## Crystals of three elements: calculated mean nearest-neighbour distance, band gap, effective hole mass and density

The following table gives calculated values of mean nearest-neighbour distance, band gap, effective hole mass and density for 17 crystals of three elements. The calculations were carried out in VASP at the PBEsol level.

```
crystal,structure,mean nearest-neighbour distance (Å),band gap (eV),hole mass (mₑ),density (g/cm³)
SnC2O6,C2,1.45,2.68,2.07,4.46
SrMgC4,Cmmm,1.65,1.71,1.26,2.65
Ti3GeO8,Pmmm,1.93,1.39,2.01,4.69
Ag3SbO3,R3c,2.08,1.83,1.15,8.12
La3NbO7,Cmcm,2.15,2.87,2.10,6.43
Cu3AsS3,R3c,2.23,0.89,0.62,5.01
Ge3SnS8,C2,2.24,2.06,0.61,3.36
MgZnS2,Cm,2.35,2.72,0.55,3.06
Ga4InP5,I-4,2.37,1.51,0.19,4.33
Cu2ICl,P-4m2,2.39,0.71,0.51,5.39
YAlS3,Imma,2.45,1.16,0.59,3.63
Al5In2As7,I-4m2,2.49,1.05,0.18,4.34
Ba2SeS3,P1,2.50,1.04,1.21,4.26
Zn5HgTe6,Pm,2.64,0.72,0.15,6.18
Mg5HgTe6,Cm,2.79,1.57,0.33,4.48
Ca3VSe4,Pm-3m,2.86,0.61,2.11,4.33
BaTeSe,Fmmm,2.89,0.32,0.40,5.53
```

The band gap spans a range from 0.32 eV for BaTeSe up to 2.87 eV for La3NbO7. As a rule, though not without exceptions, the crystals with a larger mean nearest-neighbour distance are those with a smaller band gap. One pair that departs from this trend is Mg5HgTe6 and Cu3AsS3. Although the mean nearest-neighbour distance of Mg5HgTe6 is larger (2.79 Å compared with 2.23 Å), its band gap of 1.57 eV is larger than the 0.89 eV found for Cu3AsS3. Averaged over the 3 crystals that contain selenium, the band gap comes to 0.66 eV, compared with 1.63 eV for the others. With mean nearest-neighbour distance values of 2.23 Å and 2.24 Å, Cu3AsS3 and Ge3SnS8 are nearly equal in this respect, while their band gap values, 0.89 eV and 2.06 eV, are clearly apart.